For 14 films with (11-20) faces, the electron affinity and minimum direct gap given below were obtained from PBE calculations performed with VASP 6.6.1. The crystal structures had previously been relaxed with PBEsol.

```
crystal,crystal structure,film,electron affinity (eV),minimum direct gap (eV)
ZnCdTeSe(11-20),P3m1,4.3 Å,3.312,2.41
Sn5Se4S(11-20),R-3m,8.4 Å,3.789,0.79
ZnTe(11-20),wurtzite,6.4 Å,3.464,2.29
LaOF(11-20),R-3m,4.0 Å,1.295,3.69
Al2CS(11-20),P3m1,6.9 Å,3.318,1.63
AlInTeC(11-20),R3m,7.1 Å,4.146,0.57
ZnSiP2(11-20),R3m,3.8 Å,4.291,1.57
SnC(11-20),wurtzite,"8.9 Å, H-capped",2.450,2.20
Ga3AlAs4(11-20),P3m1,10.0 Å,3.899,1.39
SiGe(11-20),P3m1,"5.9 Å, H-capped",3.203,1.50
AlBN2(11-20),P3m1,12.8 Å,2.605,1.91
Li4PCl(11-20),R-3m,8.4 Å,2.559,1.41
AlGaInAs3(11-20),P3m1,4.1 Å,3.620,1.83
NaBiS2(11-20),R-3m,4.0 Å,2.502,2.56
```

The minimum direct gap is largest for LaOF(11-20) (3.69 eV) and smallest for AlInTeC(11-20) (0.57 eV). In general, a larger electron affinity is accompanied by a smaller minimum direct gap. Not all crystals follow this pattern. The electron affinity is larger for ZnTe(11-20) (3.464 eV) than for Li4PCl(11-20) (2.559 eV), whereas the minimum direct gap of ZnTe(11-20) (2.29 eV) is larger than that of Li4PCl(11-20) (1.41 eV). Another departure concerns ZnSiP2(11-20), whose electron affinity of 4.291 eV exceeds the 3.789 eV of Sn5Se4S(11-20), while its minimum direct gap of 1.57 eV is larger than the 0.79 eV obtained for Sn5Se4S(11-20).